Using CP2K 2026.2 with PBE, I obtained densities for 17 crystals that contain rhodium. These are listed in the table. The column with the mean atomic mass comes from the formulas, not from the calculations.

<table>
<tr><th>crystal</th><th>structure</th><th>density (g/cm³)</th><th>mean atomic mass (u)</th></tr>
<tr><td>TaAl8CuRh2</td><td>Cmmm</td><td>5.1</td><td>55.5</td></tr>
<tr><td>NiPdRh4S8</td><td>F-43m</td><td>5.7</td><td>59.5</td></tr>
<tr><td>Al3Co2Rh</td><td>P-3m1</td><td>6.8</td><td>50.3</td></tr>
<tr><td>ZnCuRh4O8</td><td>F-43m</td><td>6.9</td><td>47.8</td></tr>
<tr><td>YRh2Si2</td><td>I4/mmm</td><td>7.0</td><td>70.2</td></tr>
<tr><td>Al5CoRh4</td><td>P4/m</td><td>7.6</td><td>60.5</td></tr>
<tr><td>LiIn2Rh</td><td>Heusler</td><td>8.0</td><td>84.9</td></tr>
<tr><td>TiRh</td><td>CsCl type</td><td>8.3</td><td>75.4</td></tr>
<tr><td>TiNbAl3RhRu4</td><td>Amm2</td><td>8.4</td><td>72.9</td></tr>
<tr><td>ScRh3B</td><td>Pm-3m</td><td>8.6</td><td>72.9</td></tr>
<tr><td>CdRh</td><td>NiAs type</td><td>8.6</td><td>107.7</td></tr>
<tr><td>In3Rh</td><td>Cu3Au type</td><td>8.9</td><td>111.8</td></tr>
<tr><td>YNi2Rh3</td><td>Cmmm</td><td>9.0</td><td>85.8</td></tr>
<tr><td>RhGe</td><td>Pnma</td><td>9.3</td><td>87.8</td></tr>
<tr><td>NiPtRh2Pb8</td><td>P422</td><td>12.5</td><td>176.4</td></tr>
<tr><td>RhIr</td><td>P4/mmm</td><td>17.2</td><td>147.6</td></tr>
<tr><td>RhIr3</td><td>Cu3Au type</td><td>19.7</td><td>169.9</td></tr>
</table>

Sorting by density shows a tendency: the crystals with a higher density mostly have a higher mean atomic mass. An exception is ScRh3B: its density (8.6 g/cm³) is higher than that of LiIn2Rh (8.0 g/cm³), yet its mean atomic mass (72.9 u) is lower than that of LiIn2Rh (84.9 u). Although the atoms of LiIn2Rh are heavier than those of ScRh3B, LiIn2Rh is the less dense of the two. This follows from the volume per atom, which is 17.612 Å³ for LiIn2Rh and 14.070 Å³ for ScRh3B. Since density is mean atomic mass over that volume, the extra room outweighs the extra mass. I find the highest density for RhIr3 (19.7 g/cm³) and the lowest for TaAl8CuRh2 (5.1 g/cm³).